Computed volume per atom and formation energy for crystals that contain gallium

Calculations with PBE, run in CP2K, supply the volume per atom and formation energy of the 17 crystals that contain gallium in the table. The mean atomic mass does not come from the calculations but follows directly from the formula.

```
crystal       structure  volume per atom (Å³)  formation energy (eV/atom)  mean atomic mass (u)
Al3GaO6              R3                 9.090                     -2.6872                  24.7
AlGaO3              R-3                 9.452                     -2.3693                  28.9
ScGa3O6              R3                10.625                     -2.1896                  35.0
AlGa4N5            C2/m                 9.563                     -0.2463                  37.6
ScAlGa2In2N6         Cm                13.461                     -0.5706                  43.8
YGa2InN4           P2/m                12.111                     -0.3139                  49.9
GaIn3O6              R3                12.540                     -1.5516                  51.0
Ti3Ga          P6_3/mmc                16.444                     -0.3298                  53.3
Al2GaAs3             Cm                23.724                     -0.4513                  58.1
GaIn3AsP3          Amm2                25.988                     -0.2940                  72.8
GaInBi2S6         P-6m2                25.581                     -0.3659                  79.5
GaIn3As4           Amm2                28.367                     -0.2530                  89.2
Ga4Sb3As           Cmmm                22.972                      0.1298                  89.9
GaIn2Sb3           P3m1                34.664                     -0.1322                 110.8
Ga2Tl2Te3S         Cmcm                31.210                     -0.4397                 120.4
GaInHgTe4           I-4                36.181                     -0.4179                 127.9
Ga2Pt3Sn2            Cm                19.896                     -0.4297                 137.4
```

The table shows a tendency for the volume per atom to increase along with the mean atomic mass. Compare Ga2Pt3Sn2 with GaIn3As4: the mean atomic mass of Ga2Pt3Sn2, 137.4 u, exceeds that of GaIn3As4, 89.2 u, yet the volume per atom of Ga2Pt3Sn2, 19.896 Å³, is smaller than the 28.367 Å³ of GaIn3As4. At the top of the range in volume per atom stands GaInHgTe4 with 36.181 Å³. At the bottom stands Al3GaO6 with 9.090 Å³. A mean volume per atom of 10.427 Å³ characterizes the 4 crystals that contain oxygen, while the remaining crystals average 23.089 Å³.

PBE tends to give slightly larger volumes than measurement, so its densities are usually slightly too low.